## Density, mean nearest-neighbour distance and formation energy of crystals that contain mercury

All entries are calculated values: the density, mean nearest-neighbour distance and formation energy of 10 crystals that contain mercury, computed with revPBE+D3(BJ) using SIESTA 5.4.2.

```
crystal            density (g/cm³)  mean nearest-neighbour distance (Å)  formation energy (eV/atom)
Cd5HgTeSe2S3 (Pm)            5.726                                2.573                       -0.49
CdHg4Te4Se (R3m)             7.413                                2.780                       -0.12
Ag2HgI4 (I-4)                6.074                                2.855                       -0.51
CdHg2Te3 (Imm2)              7.143                                2.822                       -0.12
Cd5HgTe2SeS3 (Pm)            5.798                                2.586                       -0.45
Cd5HgSe3S3 (Pm)              5.641                                2.562                       -0.54
MgHg4Te4Se (R3m)             7.043                                2.768                       -0.23
BeHg4Te4Se (R3m)             7.451                                2.668                       -0.04
ZnHg4Te4Se (R3m)             7.419                                2.733                       -0.11
Cd5HgTe3S3 (Pm)              5.856                                2.604                       -0.40
```

The formation energy ranges from -0.54 eV/atom for Cd5HgSe3S3 to -0.04 eV/atom for BeHg4Te4Se. Density and formation energy are positively correlated in this set: crystals whose density is higher mostly have a higher formation energy. One exception concerns Ag2HgI4 and Cd5HgTe2SeS3. The density is higher for Ag2HgI4 (6.074 g/cm³) than for Cd5HgTe2SeS3 (5.798 g/cm³), whereas the formation energy is lower for Ag2HgI4 (-0.51 eV/atom) than for Cd5HgTe2SeS3 (-0.45 eV/atom). For the crystals that contain sulfur, 4 in number, the formation energy averages -0.47 eV/atom. The others average -0.19 eV/atom.